**Calculated elastic constant C33, Debye temperature and Poisson's ratio for crystals that contain sulfur**

Let's start with the table. It holds the elastic constant C33, Debye temperature and Poisson's ratio of 10 crystals that contain sulfur, all computed with Stillinger-Weber in LAMMPS.

| crystal | C33 (GPa) | elastic Debye temperature (K) | Poisson's ratio |
|---|---|---|---|
| Cd6TeS5 (P3m1) | 112.20 | 295.4 | 0.247 |
| Zn7Se2S5 (I-4m2) | 116.09 | 307.2 | 0.345 |
| Cd3HgSe3S (R3m) | 102.07 | 242.0 | 0.272 |
| ZnHg2Te2S (P3m1) | 87.10 | 170.2 | 0.346 |
| Hg6SeS5 (P3m1) | 102.63 | 195.6 | 0.342 |
| CdZnS2 (P-4m2) | 106.83 | 321.5 | 0.303 |
| ZnCd2SeS2 (P3m1) | 124.12 | 309.1 | 0.281 |
| ZnCd2HgS4 (P3m1) | 127.50 | 296.2 | 0.291 |
| ZnCd3SeS3 (P3m1) | 125.60 | 324.3 | 0.244 |
| Zn6Cd2SeS7 (P3m1) | 131.89 | 325.7 | 0.323 |

In general, a higher elastic constant C33 comes with a higher Debye temperature in this table, with some exceptions. One pair that breaks the pattern is ZnCd2HgS4 and CdZnS2. The elastic constant C33 of ZnCd2HgS4 is 127.50 GPa and that of CdZnS2 is 106.83 GPa, yet the Debye temperature of ZnCd2HgS4, 296.2 K, is lower than the 321.5 K of CdZnS2. Of all the crystals here, Zn6Cd2SeS7 has the highest Debye temperature, at 325.7 K, and ZnHg2Te2S has the lowest, at 170.2 K. For the 4 crystals that contain mercury, the Debye temperature averages 226.0 K, compared with 313.9 K for the remaining ones.